The table lists the maximum atomic spin moment and degree of spin polarisation near the Fermi level of 15 crystals of two elements, calculated with LDA in GPAW. The geometries come from a prior relaxation with rev-vdW-DF2.

```
crystal    structure  max. spin moment of an atom (μB)  degree of spin polarisation (%)
FeBr2          P-3m1                             3.336                            100.0
FeBr2      CdI2 type                             3.340                            100.0
FeSe       rock salt                             2.578                             75.3
FeCl2           R-3m                             3.388                            100.0
FeI2           P-3m1                             3.243                             97.8
FeSe     zinc blende                             0.363                              2.6
CuBr2      CdI2 type                             0.401                             55.1
CrTe2          P-3m1                             2.450                             53.0
FeI2       CdI2 type                             3.248                             97.8
CeTe3           Cmcm                             0.667                             86.9
CrSe2      CdI2 type                             2.283                             75.2
FeCl2          P-3m1                             3.377                            100.0
CrS2       CdI2 type                             2.117                             83.7
CuCl2           R-3m                             0.471                             77.2
FeCl2      CdI2 type                             3.386                            100.0
```

Crystals with a higher degree of spin polarisation near the Fermi level tend to have a larger maximum atomic spin moment as well. The trend does not hold for CuCl2 and CrTe2, among others: CuCl2 has the higher degree of spin polarisation near the Fermi level of the two (77.2 % against 53.0 %) but a smaller maximum atomic spin moment (0.471 μB against 2.450 μB).